For 12 crystals of space group P-3m1, the elastic constant C12 and volume per atom given below were calculated at the PET-OMat-S level using UPET 0.3.1.

```
crystal	C12 (GPa)	volume per atom (Å³)
CrMo3N4	183	9.669
CoRu4	159	13.300
Ti2AlN3	154	9.266
TiCrN2	134	9.205
Co6Cu	123	10.956
In2Pd9Sn	112	16.460
Al3NiCu2	101	12.730
CrNiAs2	74	15.045
Al2PdSi2	68	17.357
MnCuTe2	50	21.860
CsMo2BiO8	23	23.203
LiMg2	22	21.740
```

Elastic constant C12 and volume per atom broadly run against each other in this set, with a higher elastic constant C12 usually matched by a smaller volume per atom. The tendency does not hold for CrMo3N4 and TiCrN2. Although CrMo3N4 has a higher elastic constant C12 (183 GPa, against 134 GPa for TiCrN2), its volume per atom of 9.669 Å³ is larger than the 9.205 Å³ of TiCrN2.